**Calculated minimum direct gaps for crystals of three elements**

Below you find the minimum direct gaps for 14 crystals of three elements. The numbers are calculated values. We used WC in Elk. The structures used here come from an earlier relaxation with r2SCAN. Mean atomic mass comes straight from the chemical formula, not from the calculations.

| crystal | structure | minimum direct gap (eV) | mean atomic mass (u) |
|---|---|---|---|
| ZnSnN2 | R-3m | 0.749 | 53 |
| Zn3Se2S | P3m1 | 1.229 | 64 |
| Cd3Se2S | P3m1 | 0.458 | 88 |
| In2CdTe4 | I-4 | 0.813 | 122 |
| Hf2SN2 | P-3m1 | 1.876 | 83 |
| ZrPdSn | half-Heusler | 1.015 | 105 |
| MgSiSe3 | R-3 | 1.001 | 58 |
| YTlSe2 | R-3m | 1.784 | 113 |
| HfPdSn | half-Heusler | 1.258 | 135 |
| InAlN2 | P-4m2 | 1.088 | 42 |
| Pb2SeS | P3m1 | 0.945 | 131 |
| LaClO | P4/nmm | 3.977 | 63 |
| LuTlSe2 | R-3m | 1.622 | 134 |
| InAlN2 | P3m1 | 0.936 | 42 |

The minimum direct gap spans a range from 0.458 eV for Cd3Se2S to 3.977 eV for LaClO. There is no clear link between the minimum direct gap and the mean atomic mass here. Here is a pair with almost the same minimum direct gap: ZrPdSn at 1.015 eV, MgSiSe3 at 1.001 eV. The mean atomic mass tells them apart. It is 105 u for ZrPdSn and 58 u for MgSiSe3.